## Table of band gap on the k-point mesh and lattice parameter a: crystals of space group P2_13

Calculated with PBE+U in VASP, the band gap on the k-point mesh and lattice parameter a of 9 crystals of space group P2_13 are collected in the table below. Zero stands for any gap under 0.1 eV. The mean atomic mass is not a calculated result but follows from the formula.

| crystal | mean atomic mass (u) | gap on the k-point mesh (eV) | a (Å) |
|---|---|---|---|
| EuPdSi | 95.49 | 0.00 | 6.513 |
| Cs2KCrO3 | 57.84 | 1.30 | 9.049 |
| RbK2GdS3 | 59.58 | 2.68 | 9.450 |
| Cs2RbFeO3 | 65.02 | 1.35 | 9.178 |
| CoAgF4 | 40.47 | 0.58 | 7.231 |
| NaFeGeO4 | 30.78 | 3.39 | 7.790 |
| EuZnAs | 97.42 | 0.00 | 6.756 |
| EuRhP | 95.28 | 0.00 | 6.320 |
| CsRb2CrO3 | 57.69 | 1.27 | 8.941 |

In most pairs, the crystal with the larger band gap on the k-point mesh also has the larger lattice parameter a. The tendency fails for NaFeGeO4 and Cs2KCrO3. Although NaFeGeO4 has the larger band gap on the k-point mesh, 3.39 eV against 1.30 eV, its lattice parameter a of 7.790 Å is smaller than the 9.049 Å of Cs2KCrO3. Of all entries, RbK2GdS3 reaches the largest lattice parameter a (9.450 Å) and EuRhP the smallest (6.320 Å).